So far, 19 point defects in crystals that contain silicon have been calculated with GFN1-xTB in tblite, and their outward shift of the neighbours and maximum shift of a host atom are listed in the table.

| crystal | crystal structure | defect | mean outward shift of neighbours (Å) | max. shift of a host atom (Å) |
|---|---|---|---|---|
| Si2Ge5Sn | P3m1 | Sn-on-Ge antisite (next to 4 Si), cell of 32 atoms | 0.141 | 0.152 |
| Si3Ge2SnC2 | P3m1 | Ge vacancy (3-fold site), cell of 31 atoms | -0.631 | 0.632 |
| Si2Ge3Sn | P3m1 | Si-on-Ge antisite (next to 3 Si and 1 Sn), cell of 24 atoms | -0.038 | 0.042 |
| SiGeSn | Pm | Sn-on-Si antisite (next to 2 Ge, 1 Si and 1 Sn), cell of 24 atoms | 0.187 | 0.313 |
| SiGe3 | R-3m | Ge vacancy (site 2 of 3), +1% biaxial strain in the (0001) plane, cell of 31 atoms | -0.104 | 0.153 |
| SiGe7Sn2 | Cm | Sn vacancy (next to 4 Ge), cell of 29 atoms | -0.140 | 0.300 |
| Si3GeSnC3 | P3m1 | C vacancy (next to 1 Si), cell of 31 atoms | -0.249 | 0.313 |
| SiGe6Sn3 | R3m | Sn vacancy (site 3 of 3), cell of 29 atoms | -0.333 | 0.374 |
| Si5SnC6 | P3m1 | C-on-Si antisite (site 4 of 5), cell of 36 atoms | -0.266 | 0.305 |
| Si2Ge2Sn | Cm | Si-on-Ge antisite (next to 3 Si and 1 Sn), cell of 30 atoms | -0.045 | 0.070 |
| SiGe2Sn3 | P3m1 | Ge vacancy (next to 1 Ge and 3 Si), cell of 23 atoms | -0.600 | 2.119 |
| SiGe7 | Cmm2 | Si-on-Ge antisite (site 2 of 4), −1% biaxial strain in the (110) plane, cell of 32 atoms | -0.026 | 0.032 |
| Si5Ge7Sn2 | Imm2 | Ge vacancy (site 2 of 4), cell of 27 atoms | -0.447 | 1.487 |
| Si14GeSn | P-4m2 | Si-on-Sn antisite, cell of 64 atoms | -0.194 | 0.194 |
| SiGe | R3m | Ge vacancy (next to 1 Ge and 3 Si), +0.5% biaxial strain in the (0001) plane, cell of 31 atoms | -0.397 | 0.573 |
| Si3Ge4Sn3 | R3m | Sn-on-Si antisite (next to 4 Sn), cell of 30 atoms | 0.182 | 0.225 |
| SiGe2Sn | Cm | Ge-on-Si antisite (site 3 of 3), cell of 36 atoms | 0.032 | 0.037 |
| SiGe4Sn | Imm2 | Ge vacancy (site 2 of 4), cell of 29 atoms | -0.068 | 0.140 |
| Si3Ge2 | Imm2 | Si vacancy (site 3 of 6), cell of 29 atoms | -0.109 | 0.281 |

Ranked by maximum shift of a host atom, the Ge vacancy in SiGe2Sn3 stands at the top with 2.119 Å and the Si-on-Ge antisite in SiGe7 at the bottom with 0.032 Å. Crystals with a larger maximum shift of a host atom mostly have a smaller outward shift of the neighbours, though not in every case. Against this trend, the Sn-on-Si antisite in SiGeSn has a larger maximum shift of a host atom than the Ge vacancy in SiGe4Sn (0.313 Å and 0.140 Å), but its outward shift of the neighbours of 0.187 Å is larger than the -0.068 Å of the Ge vacancy in SiGe4Sn. One more exception appears for the Sn-on-Si antisite in Si3Ge4Sn3 and the Si-on-Ge antisite in Si2Ge2Sn. Even though the Sn-on-Si antisite in Si3Ge4Sn3 has the larger maximum shift of a host atom, 0.225 Å versus 0.070 Å for the Si-on-Ge antisite in Si2Ge2Sn, the outward shift of the neighbours of the Sn-on-Si antisite in Si3Ge4Sn3 is larger, with 0.182 Å versus -0.045 Å.